Crystals that contain yttrium: formation energy and mean nearest-neighbour distance

This table collects calculated formation energy and mean nearest-neighbour distance for 13 crystals that contain yttrium, obtained with PBE as implemented in VASP.

\begin{tabular}{lrr}
\hline
crystal & formation energy (eV/atom) & mean nearest-neighbour distance (Å) \\
\hline
Y4ZrHfO10 (Amm2) & -3.579 & 2.13 \\
LaYSc2O6 (Pm) & -3.425 & 2.13 \\
LuYSc2O6 (I-42m) & -3.328 & 2.10 \\
YTi2TaO8 (I-4m2) & -3.039 & 1.87 \\
NaYSe2 (R-3m) & -1.723 & 2.92 \\
YScAlN3 (P2\_1) & -1.521 & 2.00 \\
YScAlN3 (I4mm) & -1.388 & 2.07 \\
YTe (rock salt) & -1.314 & 3.08 \\
YAlGe (Cmcm) & -0.673 & 2.80 \\
YSi (rock salt) & -0.473 & 2.91 \\
YNi (Pnma) & -0.449 & 2.70 \\
Y2In (P6\_3/mmc) & -0.394 & 3.21 \\
LiY6Al (P-6m2) & -0.002 & 3.32 \\
\hline
\end{tabular}

Crystals with a higher formation energy mostly have a larger mean nearest-neighbour distance as well. This does not hold for YScAlN3 (P2_1) and Y4ZrHfO10. The formation energy of YScAlN3 (P2_1) is higher (-1.521 eV/atom against -3.579 eV/atom), while its mean nearest-neighbour distance is smaller (2.00 Å against 2.13 Å). Averaged over the 4 crystals that contain oxygen, the formation energy is -3.343 eV/atom, compared with -0.882 eV/atom for the rest. Of all entries, LiY6Al has the highest formation energy (-0.002 eV/atom) and Y4ZrHfO10 the lowest (-3.579 eV/atom).